10 point defects in crystals that contain titanium, gap between filled and empty levels and maximum atomic spin moment. All values calculated with WC in SIESTA 5.4.2. Structures: relaxed with r2SCAN prior to these calculations.

| crystal | crystal structure | defect | gap between filled and empty levels (eV) | max. spin moment of an atom (μB) |
|---|---|---|---|---|
| TiNiO3 | R-3 | 25% Fe | 0.00 | 3.74 |
| SrTiO3 | cubic perovskite | Mn-doped, cell of 40 atoms | 1.42 | 2.52 |
| La2Ti2O7 | Fd-3m | V-doped, cell of 44 atoms | 0.00 | 0.92 |
| TiO2 | I4_1/amd | Ti vacancy, cell of 29 atoms | 0.00 | 0.81 |
| ZrHfTiGeO8 | I-4 | Cu interstitial, cell of 25 atoms | 0.02 | 0.69 |
| MgTiO3 | R-3 | 8.33% P | 0.56 | 0.61 |
| HfTi2VO8 | Pm | Ti vacancy (site 1 of 2), cell of 23 atoms | 0.03 | 0.59 |
| LaTiNO2 | I2_12_12_1 | 25% Cl | 0.00 | 0.41 |
| ZrTi3O8 | P2/m | O vacancy (site 2 of 4), cell of 47 atoms | 0.00 | 0.29 |
| PbTiO3 | P4mm | As-doped, cell of 40 atoms | 0.24 | 0.27 |

Gap between filled and empty levels and maximum atomic spin moment show no clear relation in this table.